The distance to the site's neighbours, change in volume per atom and substitution energy given below for 20 zinc-doped crystals were obtained from MACE-MPA-0 calculations performed with MACE.

| crystal | crystal structure | defect | mean distance to neighbours (Å) | change in volume (%) | substitution energy (eV) |
|---|---|---|---|---|---|
| TiNbAl6 | P4/mmm | Zn-doped, cell of 32 atoms | 2.813 | 0.18 | 0.619 |
| Zr3In2Ag3 | Pmm2 | Zn-doped, cell of 32 atoms | 3.020 | -1.34 | 0.292 |
| Ga2SbAs | P-4m2 | Zn-doped, cell of 32 atoms | 2.558 | -0.29 | 0.107 |
| Nb | bcc | Zn-doped, cell of 32 atoms | 2.873 | -0.80 | 0.105 |
| AlAg | Pm | Zn-doped, cell of 32 atoms | 2.863 | -0.18 | 0.066 |
| MgAl2O4 | Imma | Zn-doped, cell of 28 atoms | 2.103 | 2.08 | 4.878 |
| YScGaN3 | P3m1 | Zn-doped, cell of 24 atoms | 2.271 | 0.81 | 0.659 |
| ScAlIn2O6 | R3 | Zn-doped, cell of 40 atoms | 2.127 | 2.05 | 4.876 |
| Sc2Ge2Te4Se | Cm | Zn-doped, cell of 36 atoms | 2.976 | 0.86 | 2.382 |
| BN | wurtzite | Zn-doped, cell of 48 atoms | 1.829 | 4.29 | 5.260 |
| TiNbAl10 | P312 | Zn-doped, cell of 36 atoms | 2.826 | -0.05 | 0.418 |
| LuCu2O4 | I4_1/a | Zn-doped, cell of 28 atoms | 2.018 | 0.72 | -1.132 |
| Al2GaN3 | P3m1 | Zn-doped, cell of 48 atoms | 2.022 | 0.43 | 3.311 |
| Ga3Pt5 | Cmmm | Zn-doped, cell of 32 atoms | 2.798 | -0.21 | 0.121 |
| Al2CoNi3 | P4mm | Zn-doped, cell of 24 atoms | 2.499 | 0.33 | 1.069 |
| Al6As5P | Cm | Zn-doped, cell of 36 atoms | 2.474 | 0.80 | 0.859 |
| Nb3Ga3N8 | Pm | Zn-doped, cell of 28 atoms | 2.077 | 0.93 | 0.744 |
| AlGaO3 | R-3 | Zn-doped, cell of 40 atoms | 2.111 | 0.80 | 2.283 |
| Ni | fcc | Zn-doped, cell of 27 atoms | 2.512 | 0.64 | -0.397 |
| AlGaInAs3 | Pm | Zn-doped, cell of 24 atoms | 2.504 | 0.57 | 0.466 |

Across the table, the change in volume per atom is largest for Zn-doped BN (4.29 %) and smallest for Zn-doped Zr3In2Ag3 (-1.34 %). As a rule, though not in every case, the distance to the site's neighbours is smaller for crystals whose change in volume per atom is larger.

Zn-doped Sc2Ge2Te4Se and Zn-doped Al2CoNi3 depart from this trend: Zn-doped Sc2Ge2Te4Se has the larger change in volume per atom (0.86 % against 0.33 %), yet its distance to the site's neighbours is larger (2.976 Å against 2.499 Å). Zn-doped YScGaN3 and Zn-doped Al2GaN3 also run counter to the trend: although the change in volume per atom of Zn-doped YScGaN3 is larger (0.81 % compared with 0.43 %), its distance to the site's neighbours, at 2.271 Å, is larger than that of Zn-doped Al2GaN3, at 2.022 Å. The 4 crystals that contain nitrogen have a mean change in volume per atom of 1.61 %, compared with 0.39 % for the remainder.